## Densities of states near the Fermi level of crystals of space group P-6m2

For 12 crystals of space group P-6m2 we have calculated the densities of states near the Fermi level with PBE, using Quantum ESPRESSO, and the results are collected in the following table. One column stands apart: the mean atomic mass is fixed by the formula and is not a result of the calculations.

```
crystal    mean atomic mass (u)  DOS within 0.2 eV of the Fermi level (states/eV per atom)
Li2SeO                     27.2                                                      0.156
Nb3MoN4                    53.8                                                      0.278
Be3InAs2P                  46.1                                                      0.293
GaCu6Bi                    82.5                                                      0.310
Ti4AlGeC2                  39.4                                                      0.396
Pt4SiGe                   146.8                                                      0.447
AlGaSbN                    58.1                                                      0.503
Pd4SiGe                    87.7                                                      0.518
Ni4SiGe                    55.9                                                      0.605
Cu6PtIr                    96.1                                                      0.628
Cr6GaBi                    73.8                                                      1.109
PtRh3                     126.0                                                      1.924
```

As a broad tendency, the crystals with the higher mean atomic mass are also those with the higher density of states near the Fermi level, but the tendency admits exceptions. Compare Pt4SiGe with Cr6GaBi. The mean atomic mass is 146.8 u for Pt4SiGe and 73.8 u for Cr6GaBi, so that of Pt4SiGe is higher. Even so, the density of states near the Fermi level of Pt4SiGe, 0.447 states/eV per atom, is lower than that of Cr6GaBi, 1.109 states/eV per atom. The density of states near the Fermi level spans a range from 0.156 states/eV per atom for Li2SeO up to 1.924 states/eV per atom for PtRh3.